Below are 13 films with (010) faces with their surface energy and mean nearest-neighbour distance, all computed with PET-OMAD-S using UPET.

| crystal | crystal structure | film | surface energy (J/m²) | mean nearest-neighbour distance (Å) |
|---|---|---|---|---|
| ZrSn2(010) | Fddd | 7.3 Å | 1.19 | 2.9349 |
| Ag2Pd3Sn(010) | C2/m | 8.3 Å | 1.31 | 2.7108 |
| TaWMo(010) | Amm2 | 6.8 Å | 3.15 | 2.6964 |
| ZrTiGe2(010) | Amm2 | 7.7 Å | 1.64 | 2.6630 |
| MgPbS2(010) | Pmmn | 14.2 Å | 0.22 | 2.6500 |
| NbW2Mo(010) | Imm2 | 4.5 Å | 2.96 | 2.6214 |
| InPt4Sb(010) | C2/m | 4.0 Å | 1.56 | 2.5521 |
| W2MoSi5Ge(010) | Cm | 4.6 Å | 2.12 | 2.5218 |
| AlGaTlP3(010) | Imm2 | 6.0 Å | 0.81 | 2.3968 |
| MoP2(010) | Cmc2_1 | 22.3 Å | 1.45 | 2.2674 |
| Sc2GaN3(010) | Immm | 4.5 Å | 0.97 | 2.1194 |
| TiTa2VC4(010) | C2/m | 4.6 Å | 3.71 | 2.0779 |
| Si5SnC2(010) | Cm | 3.6 Å | 1.02 | 1.9446 |

The highest surface energy belongs to TiTa2VC4(010), at 3.71 J/m², and the lowest surface energy to MgPbS2(010), at 0.22 J/m². No consistent trend links surface energy and mean nearest-neighbour distance in these data. Averaged over the 3 crystals that contain tungsten, the surface energy is 2.74 J/m², against 1.39 J/m² for the rest.